Point defects in crystals that contain oxygen and their calculated maximum atomic spin moment, outward shift of the neighbours, gap between filled and empty levels and maximum shift of a host atom

The table below lists the maximum atomic spin moment, outward shift of the neighbours, gap between filled and empty levels and maximum shift of a host atom of 13 point defects in crystals that contain oxygen, calculated with r2SCAN in the unnamed plane-wave code.

| crystal | crystal structure | defect | max. spin moment of an atom (μB) | mean outward shift of neighbours (Å) | gap between filled and empty levels (eV) | max. shift of a host atom (Å) |
|---|---|---|---|---|---|---|
| K2O | antifluorite | K vacancy, cell of 47 atoms | 0.10 | 0.23 | 0.00 | 0.26 |
| Mn2O3 | Ia-3 | Mn vacancy (site 1 of 2), cell of 39 atoms | 3.47 | 0.32 | 0.52 | 0.38 |
| Li6PBrO5 | F-43m | P vacancy, cell of 51 atoms | 1.15 | -0.12 | 0.00 | 0.12 |
| ZnSiO3 | R-3 | Zn-on-Si antisite, cell of 40 atoms | 0.25 | 0.17 | 0.51 | 0.22 |
| ZnAlInO4 | R3m | Al vacancy, cell of 48 atoms | 0.43 | 0.29 | 0.00 | 0.41 |
| Al2O3 | R-3c | Al vacancy, cell of 39 atoms | 0.53 | 0.16 | 0.16 | 0.28 |
| MnMoO4 | P2/c | Mn-on-Mo antisite, cell of 24 atoms | 3.49 | -0.10 | 0.00 | 0.31 |
| Na7Al3O8 | P-1 | Al vacancy (site 1 of 3), cell of 35 atoms | 0.85 | 0.30 | 0.32 | 0.68 |
| La2O3 | C2/m | La vacancy, −2.4% biaxial strain in the (10-10) plane, cell of 29 atoms | 0.67 | 0.28 | 0.34 | 0.89 |
| ZrHfGe2O8 | I-4 | Ge vacancy (site 1 of 2), cell of 23 atoms | 0.76 | 0.13 | 1.19 | 0.14 |
| LiNbO3 | R3c | Nb-on-Li antisite, cell of 40 atoms | 0.53 | 0.03 | 0.45 | 0.16 |
| PbO2 | Pbcn | Pb vacancy, cell of 23 atoms | 0.87 | 0.05 | 0.11 | 0.27 |
| Ba2CaMoO6 | I4/m | Ba vacancy, cell of 29 atoms | 0.62 | 0.10 | 0.39 | 0.32 |

There is a general tendency for the maximum shift of a host atom to be larger in crystals whose outward shift of the neighbours is larger, with some departures. This does not hold for the K vacancy in K2O and the Ba vacancy in Ba2CaMoO6. Although the outward shift of the neighbours of the K vacancy in K2O is larger (0.23 Å compared with 0.10 Å), its maximum shift of a host atom is smaller (0.26 Å compared with 0.32 Å).